### Calculated values of lattice parameter c and mean nearest-neighbour distance: crystals of space group P3m1 that contain iodine

Calculated lattice parameter c and mean nearest-neighbour distance are given below for 8 crystals of space group P3m1 that contain iodine. All values were obtained with PBEsol using Quantum ESPRESSO 7.5.

```
crystal      c (Å)  mean nearest-neighbour distance (Å)
Ni2PI        6.427                               2.2318
Zn2PI        7.112                               2.3941
AlTlPt4P3I3  5.530                               2.5143
Cd2PI        7.578                               2.5929
Ag2ICl       7.060                               2.6169
Mg2AsI       7.185                               2.6942
Ca2SbI       8.032                               3.0736
Ca2BiI       8.058                               3.1115
```

As a rule, though not always, a larger mean nearest-neighbour distance comes with a larger lattice parameter c. Compare AlTlPt4P3I3 and Ni2PI: the mean nearest-neighbour distance is larger for AlTlPt4P3I3 (2.5143 Å as opposed to 2.2318 Å), yet the lattice parameter c of AlTlPt4P3I3 is smaller, at 5.530 Å against 6.427 Å. Splitting the table, the 4 crystals that contain phosphorus give a mean lattice parameter c of 6.662 Å, while the others give 7.584 Å.